On the electron affinity, ionisation energy and band gap of films with (11-20) faces

This table holds calculated electron affinity, ionisation energy and band gap for 8 films with (11-20) faces, obtained with PW91 in Quantum ESPRESSO. The structures had been relaxed beforehand with PBEsol.

| crystal | crystal structure | film | electron affinity (eV) | ionisation energy (eV) | band gap (eV) |
|---|---|---|---|---|---|
| Y2Al3Ga5N10(11-20) | – | 8 Å, Y at the surface | 2.0 | 3.736 | 1.737 |
| Sc2Al3Ga5N10(11-20) | – | 8 Å, Sc at the surface | 2.4 | 4.473 | 2.102 |
| LaAlO3(11-20) | R-3c | 10.7 Å | 2.5 | 6.291 | 3.835 |
| CaZn2SbAs(11-20) | P3m1 | 8.5 Å | 3.4 | 4.110 | 0.759 |
| Pb2SeS(11-20) | R-3m | 8.5 Å | 3.5 | 4.667 | 1.191 |
| Al3Ga5In2N10(11-20) | – | 8 Å, In at the surface | 4.1 | 5.512 | 1.459 |
| BiP(11-20) | R3m | 10.2 Å | 4.2 | 4.514 | 0.281 |
| InN(11-20) | wurtzite | 3.5 Å | 4.4 | 5.548 | 1.116 |

As a tendency, crystals with a larger electron affinity showed a smaller band gap. This did not hold for LaAlO3(11-20) and Y2Al3Ga5N10(11-20). LaAlO3(11-20) had a larger electron affinity (2.5 eV, against 2.0 eV for Y2Al3Ga5N10(11-20)), and yet its band gap was larger: 3.835 eV against 1.737 eV.

A further exception appeared when Al3Ga5In2N10(11-20) was compared with CaZn2SbAs(11-20). Despite the larger electron affinity of Al3Ga5In2N10(11-20) (4.1 eV, against 3.4 eV for CaZn2SbAs(11-20)), the band gap of Al3Ga5In2N10(11-20) came out larger: 1.459 eV for Al3Ga5In2N10(11-20) and 0.759 eV for CaZn2SbAs(11-20). Averaged over the 4 crystals that contain aluminium, the band gap was 2.283 eV, compared with 0.837 eV for the others. The band gap ranged from 0.281 eV for BiP(11-20) to 3.835 eV for LaAlO3(11-20).